### Calculated minimum optical phonon frequency, maximum zone-centre phonon frequency without LO shift and density of crystals that contain platinum

This table covers 9 crystals that contain platinum. The minimum optical phonon frequency, maximum zone-centre phonon frequency without LO shift and density shown for each were calculated with PET-MAD-S 1.6, with UPET 0.3.1 as the code.

| crystal | min. optical phonon at Γ (cm⁻¹) | max. phonon at Γ, no LO shift (cm⁻¹) | density (g/cm³) |
|---|---|---|---|
| HfPtSi (half-Heusler) | 183.44 | 279.87 | 11.96 |
| CuPt (R-3m) | 116.01 | 244.40 | 15.79 |
| TiNbPtRu (P4mm) | 84.19 | 276.91 | 11.62 |
| InAuPdPt (Pmm2) | 74.83 | 166.24 | 15.05 |
| PtSb2 (Pa-3) | 68.77 | 196.65 | 10.53 |
| ZnCuAgPt (Pmm2) | 66.30 | 198.59 | 12.37 |
| AlAgPt2F12 (P-1) | 60.60 | 631.12 | 6.04 |
| PdPt3Si3Ge (Pm) | 37.77 | 377.80 | 11.46 |
| PtPb3TeSe3 (P4/mmm) | -96.99 | 128.59 | 8.92 |

Looking at the density, CuPt comes out on top with 15.79 g/cm³, and AlAgPt2F12 comes last with 6.04 g/cm³. On the whole, the density goes up with the minimum optical phonon frequency: where the minimum optical phonon frequency is higher, the density is mostly higher too.

For HfPtSi against InAuPdPt it works the other way: the higher minimum optical phonon frequency belongs to HfPtSi (183.44 cm⁻¹ against 74.83 cm⁻¹), but the density of HfPtSi is lower (11.96 g/cm³ against 15.05 g/cm³). A further exception shows up for TiNbPtRu and ZnCuAgPt. With 84.19 cm⁻¹ against 66.30 cm⁻¹, TiNbPtRu has the higher minimum optical phonon frequency of the two, while its density (11.62 g/cm³) is lower than that of ZnCuAgPt (12.37 g/cm³). Imaginary phonon frequencies are written as negative values here. If the table has any, the structure is unstable in this form.